Listed are 13 point defects in crystals that contain titanium with their gap between filled and empty levels and outward shift of the neighbours, as calculated in VASP with PBEsol.

\begin{tabular}{lrrrr}
\hline
crystal & crystal structure & defect & gap between filled and empty levels (eV) & mean outward shift of neighbours (Å) \\
\hline
ZrHfTi2O8 & P2 & Zr-on-Ti antisite (site 2 of 2), cell of 24 atoms & 3.053 & 0.094 \\
HfTi3O8 & C222 & Hf-on-Ti antisite (site 2 of 2), cell of 36 atoms & 2.275 & 0.080 \\
ZrTi2Pb3O9 & Cmm2 & Zr-on-Ti antisite, cell of 30 atoms & 2.208 & 0.106 \\
Ba2SrTi3O9 & Amm2 & Sr-on-Ba antisite (site 1 of 2), cell of 30 atoms & 1.988 & -0.024 \\
Hf2TiSnO8 & Immm & O vacancy (next to 1 Hf, 1 Sn and 1 Ti), cell of 23 atoms & 1.091 & -0.028 \\
TiGeO4 & Cmmm & Ge vacancy, cell of 23 atoms & 0.109 & 0.201 \\
BaSr7Ti8O24 & Pm-3m & Sr vacancy (site 3 of 3), cell of 39 atoms & 0.000 & 0.078 \\
TiSnO4 & Pmn2\_1 & Sn vacancy, cell of 23 atoms & 0.000 & 0.132 \\
Ba2HfTiO6 & Fm-3m & Ba vacancy, cell of 29 atoms & 0.000 & 0.042 \\
Ti3SnSe8 & – & Se vacancy (next to 3 Ti), sheet, cell of 35 atoms & 0.000 & 0.473 \\
MgTiO3 & R-3 & Ti-on-Mg antisite, cell of 40 atoms & 0.000 & -0.065 \\
TiC & zinc blende & Ti vacancy, cell of 53 atoms & 0.000 & 0.266 \\
Mg4ZrTiO8 & C2/m & Mg vacancy (4-fold site), cell of 27 atoms & 0.000 & 0.147 \\
\hline
\end{tabular}

In outward shift of the neighbours, the table spanned -0.065 Å (the Ti-on-Mg antisite in MgTiO3) to 0.473 Å (the Se vacancy in Ti3SnSe8). In this set, outward shift of the neighbours and gap between filled and empty levels appeared unrelated.